Electron affinity and band gap of films that contain niobium

We ran r2SCAN calculations in the unnamed code for 12 films that contain niobium. The table gives the resulting electron affinity and band gap for each of them.

| crystal | crystal structure | film | electron affinity (eV) | band gap (eV) |
|---|---|---|---|---|
| Ba2YNbO6(110) | Fm-3m | 11.9 Å | 2.44 | 3.0 |
| LiNbO2(11-20) | P6_3/mmc | 7.2 Å | 2.48 | 0.5 |
| YNbO4(010) | C2/c | 5.5 Å | 2.84 | 4.6 |
| MgTaNbO6(100) | P-42_1m | 7.1 Å | 5.01 | 3.2 |
| Nb2Cu3O8(010) | P-1 | 4.8 Å | 7.09 | 1.1 |
| NbVO4(110) | I4_1md | 4.7 Å | 4.77 | 0.9 |
| NbRuSb(110) | half-Heusler | 8.7 Å | 4.08 | 0.2 |
| NbVO5(010) | Cm | 7.4 Å | 4.96 | 2.4 |
| HfNbO4(010) | Pmmn | 7.2 Å | 3.01 | 0.2 |
| Li2NbBiO6(11-20) | R-3 | 10.5 Å | 6.01 | 1.4 |
| Li2Nb2SO5(10-11) | – | 9 Å, S at the surface | 4.42 | 2.8 |
| Nb2O5(010) | Pmmn | 12.9 Å | 4.31 | 1.8 |

If you sort the crystals by electron affinity, the band gap does not rise or fall in any clear pattern. The electron affinity is largest for Nb2Cu3O8(010) (7.09 eV) and smallest for Ba2YNbO6(110) (2.44 eV).